## Calculated change in volume per atom and substitution energy of point defects in crystals that contain germanium

The table covers 16 point defects in crystals that contain germanium. Their change in volume per atom and substitution energy were obtained from calculations with PET-OMAD-S in UPET 0.3.1.

| crystal | crystal structure | defect | change in volume (%) | substitution energy (eV) |
|---|---|---|---|---|
| LiGeBO4 | I-4 | Hg-doped, −1.2% biaxial strain in the (001) plane, cell of 56 atoms | 1.95 | 5.285 |
| Ge3N4 | Fd-3m | S-doped, cell of 28 atoms | 4.44 | 1.831 |
| Si6GeC3 | Cm | Al-doped, cell of 30 atoms | 5.56 | 1.244 |
| ZnCu2GeSe4 | I-4 | Pt-doped, cell of 32 atoms | 0.91 | 1.125 |
| SiGe2 | I-4m2 | Sb-doped, cell of 30 atoms | 1.88 | 0.735 |
| Ge3Sn | P3m1 | Al-doped, cell of 36 atoms | 0.10 | 0.484 |
| AlGeP | P3m1 | Sn-doped, cell of 24 atoms | 2.00 | 0.468 |
| Si5Ge9 | R3m | P-doped, cell of 42 atoms | 0.04 | 0.430 |
| Si3Ge | P2/m | B-doped, cell of 32 atoms | −2.85 | 0.367 |
| Si15Ge | Amm2 | P-doped, cell of 32 atoms | −0.55 | 0.147 |
| CaAu2Ge2 | I4/mmm | As-doped, cell of 25 atoms | 0.37 | 0.128 |
| Si3Ge2Sn | P3m1 | Al-doped, cell of 24 atoms | 0.91 | 0.074 |
| Li2CdGeSe4 | I-42m | Zn-doped, cell of 40 atoms | −1.24 | −0.076 |
| Cd3GeS4 | R3m | Ga-doped, cell of 32 atoms | −0.68 | −0.223 |
| Si4Ge2SnC3 | R3m | B-doped, cell of 30 atoms | −3.10 | −0.632 |
| Si2GeC | P6_3mc | B-doped, cell of 32 atoms | 0.68 | −0.973 |

Hg-doped LiGeBO4 marks the upper end of the substitution energy range with 5.285 eV, and B-doped Si2GeC the lower end with −0.973 eV. The change in volume per atom follows the substitution energy in most cases: a higher substitution energy, a larger change in volume per atom. Compare B-doped Si3Ge and B-doped Si2GeC: substitution energy 0.367 eV and −0.973 eV, change in volume per atom −2.85 % and 0.68 %. Despite the higher substitution energy, B-doped Si3Ge has the smaller change in volume per atom. Neutral defects only. The reference for exchanged atoms is the pure elements.